Table of minimum direct gaps for crystals of three elements

Calculated data: minimum direct gaps of 9 crystals of three elements. Method: PBEsol. Program: SIESTA. Relaxation of the structures was done earlier, with LDA. The mean atomic mass is not a calculated result. It follows from the formula.

```
crystal,structure,mean atomic mass (u),minimum direct gap (eV)
BaCaH4,P-6m2,30.24,2.2
ZrSiO4,I4_1/amd,30.55,5.0
CaZn3O4,C2/m,37.53,2.1
ScIn3O6,R3,48.54,2.4
Zn3SeS2,Imm2,56.54,2.2
WSb2O6,Aea2,58.15,1.3
LaTaO4,P2_1/c,63.98,3.6
HfPbO3,cubic perovskite,86.74,2.4
BaCa2Sb2,P-3m1,92.20,1.7
```

The minimum direct gap of ZrSiO4 is 5.0 eV, the largest here. The minimum direct gap of WSb2O6 is 1.3 eV, the smallest here. In this table, mean atomic mass and minimum direct gap show no clear relation.